### Computed densities of states near the Fermi level: crystals of space group P4/mmm

For this exercise we took 8 crystals of space group P4/mmm and calculated their densities of states near the Fermi level with PW91, using FLEUR. The results are in the table. All structures had been relaxed with PBEsol before we ran the calculations described here. Note for beginners: the mean atomic mass was obtained from the chemical formula alone, not from the calculations.

```
crystal	DOS within 0.2 eV of the Fermi level (states/eV per atom)	mean atomic mass (u)
AuPt	1.03	196.0
TiNbRu2	0.76	85.7
TiRu2W	0.72	108.5
ZnCo2Sn	0.59	75.5
VZn6Mo	0.31	67.4
Li2GaPTe	0.25	48.4
Li2InPTe	0.25	57.5
Li2AlPTe	0.18	39.9
```

Next we compared the mean atomic mass with the density of states near the Fermi level. Crystals with a higher mean atomic mass mostly had a higher density of states near the Fermi level as well, though not in every case. The trend breaks for TiRu2W and TiNbRu2. Although the mean atomic mass of TiRu2W is higher (108.5 u, compared with 85.7 u for TiNbRu2), the density of states near the Fermi level of TiRu2W is lower (0.72 states/eV per atom, compared with 0.76 states/eV per atom). The highest density of states near the Fermi level in the table belonged to AuPt, with 1.03 states/eV per atom, and the lowest to Li2AlPTe, with 0.18 states/eV per atom.